### Table: formation energy and volume per atom of crystals that contain aluminium

The following 12 crystals that contain aluminium were calculated with LDA in GPAW 26.7.0. The table gives their formation energy and volume per atom.

| crystal | structure | formation energy (eV/atom) | volume per atom (Å³) |
|---|---|---|---|
| Al4SbAs2P | P-42m | -0.39 | 23.2 |
| Al2GeSe | I-42d | -0.34 | 23.1 |
| Al2GaAs3 | Cmc2_1 | -0.41 | 22.4 |
| GaAlP2 | P3m1 | -0.49 | 20.1 |
| LuAlGa2S6 | R3 | -1.13 | 18.7 |
| ScAl2 | cubic Laves | -0.51 | 17.3 |
| YAlNi | P-62m | -0.64 | 17.0 |
| TaAl | CsCl type | 0.09 | 15.9 |
| Al3Ag5 | C2 | -0.09 | 15.6 |
| Al4NiPt3 | Im-3m | -0.86 | 13.5 |
| NbAlCu2 | Heusler | -0.08 | 13.4 |
| Al3GaO6 | Cm | -3.04 | 9.6 |

The largest and smallest values of formation energy are found for TaAl (0.09 eV/atom) and Al3GaO6 (-3.04 eV/atom) respectively. The volume per atom and the formation energy show no clear relation in this table. A mean formation energy of -1.27 eV/atom is found for the 4 crystals that contain gallium. The other crystals average -0.35 eV/atom.

Compared with measurement, LDA usually gives slightly smaller volumes and correspondingly slightly higher densities.